**Calculated values: densities of states near the Fermi level of crystals that contain hafnium**

The following 8 crystals that contain hafnium are shown with densities of states near the Fermi level. The calculations used WC and were run in GPAW. The structures were not relaxed with the method used here. They were relaxed with PBE first. The mean atomic mass was not calculated with the other values. It is taken from the formula.

| crystal | DOS within 0.2 eV of the Fermi level (states/eV per atom) | mean atomic mass (u) |
|---|---|---|
| HfTiCo3Si3Ge (Pm) | 0.69 | 62 |
| HfTaNb2Si4 (Pmmm) | 0.45 | 82 |
| HfTiSi4 (F222) | 0.35 | 56 |
| Hf3NbN4 (P4/mmm) | 0.34 | 86 |
| HfCoSi2Ge2 (R3m) | 0.29 | 73 |
| HfSiTe (P4/nmm) | 0.24 | 111 |
| CaMgHf2P4 (P4/mmm) | 0.24 | 68 |
| HfTiSi4 (Amm2) | 0.24 | 56 |

Sorting these crystals by density of states near the Fermi level gives no clear order in mean atomic mass.